For 11 films with (110) faces that contain tungsten, the table gives the mean nearest-neighbour distance, work function and surface energy as obtained from PBE calculations carried out with GPAW.

| crystal | crystal structure | film | mean nearest-neighbour distance (Å) | work function (eV) | surface energy (J/m²) |
|---|---|---|---|---|---|
| W(110) | bcc | 4.5 Å | 2.613 | 4.553 | 3.125 |
| WMoSi2Ge2(110) | P4mm | 7.0 Å | 2.564 | 4.311 | 1.904 |
| WGe2(110) | I4/mmm | 9.5 Å | 2.591 | 4.424 | 1.649 |
| Al4W(110) | I4/m | 4.6 Å | 2.662 | 3.926 | 1.612 |
| WMoSi4(110) | Cmme | 7.9 Å | 2.477 | 4.798 | 2.415 |
| W2MoSi6(110) | C2/m | 8.5 Å | 2.529 | 4.605 | 2.318 |
| WMoSi3Ge(110) | P4mm | 9.2 Å | 2.542 | 4.297 | 2.019 |
| WSi2(110) | I4/mmm | 4.6 Å | 2.553 | 4.400 | 2.221 |
| W2Si3Ge(110) | P4mm | 6.9 Å | 2.534 | 4.335 | 2.054 |
| WMoN2(110) | I4mm | 6.0 Å | 2.015 | 3.849 | 1.719 |
| WSiGe(110) | I4mm | 6.9 Å | 2.553 | 4.362 | 1.910 |

The work function and the surface energy go roughly hand in hand: a larger work function usually comes with a higher surface energy. An exception is found in WGe2(110) and WMoSi3Ge(110), where the crystal with the larger work function, WGe2(110) (4.424 eV against 4.297 eV), has the lower surface energy, 1.649 J/m² against 2.019 J/m². The surface energy ranges from 1.612 J/m² for Al4W(110) to 3.125 J/m² for W(110).